**Computed formation energy and minimum direct gap across crystals of three elements**

This table brings together the formation energy and minimum direct gap of 17 crystals of three elements. The numbers come from calculations with PBEsol in GPAW 26.7.0. One column, the mean atomic mass, is simply worked out from the formula rather than calculated.

| crystal | mean atomic mass (u) | formation energy (eV/atom) | minimum direct gap (eV) |
|---|---|---|---|
| MgCd2O3 (P3m1) | 49.5 | -1.5120 | 0.212 |
| Al2In3As5 (Imm2) | 77.3 | -0.2854 | 0.365 |
| In4BrCl3 (P4/mmm) | 80.7 | -0.7423 | 0.711 |
| CuTe2I (P2_1/c) | 111.4 | -0.1768 | 0.868 |
| NaAlSi (half-Heusler) | 26.0 | 0.0862 | 1.214 |
| Na3AsS4 (I-43m) | 34.0 | -0.7799 | 1.359 |
| CaCdO2 (P-3m1) | 46.1 | -1.9920 | 1.427 |
| HfSnS4 (I-4) | 70.9 | -0.7413 | 1.631 |
| Hf2N2O (Cm) | 80.2 | -2.2035 | 2.036 |
| ZrTiO4 (P2_1) | 33.8 | -3.2933 | 2.651 |
| Mg4HfN4 (P-43m) | 36.9 | -0.7907 | 2.722 |
| TiGeO4 (Pnc2) | 30.7 | -2.4030 | 2.726 |
| MgGeN2 (R-3m) | 31.2 | -0.4970 | 2.825 |
| ZrHf3O8 (Pmmm) | 62.9 | -3.4966 | 3.601 |
| CsBaI3 (cubic perovskite) | 130.2 | -1.8126 | 3.663 |
| Al4SiO8 (C2/m) | 20.3 | -2.9476 | 4.545 |
| YOF (P4/nmm) | 41.3 | -3.9487 | 5.343 |

Crystals with a larger minimum direct gap mostly have a lower formation energy, though the trend is not strict. An exception to this trend shows up with MgGeN2 and CaCdO2. Although MgGeN2 has the larger minimum direct gap of the two (2.825 eV against 1.427 eV), its formation energy is higher, at -0.4970 eV/atom against -1.9920 eV/atom. ZrHf3O8 and CsBaI3 have nearly the same minimum direct gap (3.601 eV and 3.663 eV), but their values of formation energy differ clearly: -3.4966 eV/atom against -1.8126 eV/atom.